Crystals of space group P4/nmm and their computed band gaps

For 8 crystals of space group P4/nmm, we calculated band gaps with TPSS as implemented in Quantum ESPRESSO, and the results are collected below. For the structures, we relied on a prior relaxation with r2SCAN. The mean atomic mass in the table is not a calculated result: it follows directly from the chemical formula.

```json
[
  {"crystal": "TiAu", "mean atomic mass (u)": 122.42, "band gap (eV)": 0.0},
  {"crystal": "ZrAg", "mean atomic mass (u)": 99.55, "band gap (eV)": 0.0},
  {"crystal": "HgHF", "mean atomic mass (u)": 73.53, "band gap (eV)": 0.0},
  {"crystal": "WO3", "mean atomic mass (u)": 57.96, "band gap (eV)": 0.7},
  {"crystal": "KLaTiO4", "mean atomic mass (u)": 41.41, "band gap (eV)": 2.7},
  {"crystal": "SrHF", "mean atomic mass (u)": 35.88, "band gap (eV)": 3.4},
  {"crystal": "CaHF", "mean atomic mass (u)": 20.03, "band gap (eV)": 3.1},
  {"crystal": "MgHF", "mean atomic mass (u)": 14.77, "band gap (eV)": 2.0}
]
```

The mean atomic mass and the band gap tend to move in opposite directions: where the mean atomic mass is higher, the band gap is mostly smaller. The tendency does not hold for SrHF and MgHF. The mean atomic mass is 35.88 u for SrHF and 14.77 u for MgHF, while the band gap is 3.4 eV and 2.0 eV respectively, so the band gap of SrHF is larger. In the series MgHF 2.0 eV, CaHF 3.1 eV, SrHF 3.4 eV, only one element changes, moving down its group, and the band gap rises at every step. Averaged over the 4 crystals that contain fluorine, the band gap is 2.1 eV, compared with 0.9 eV for the rest.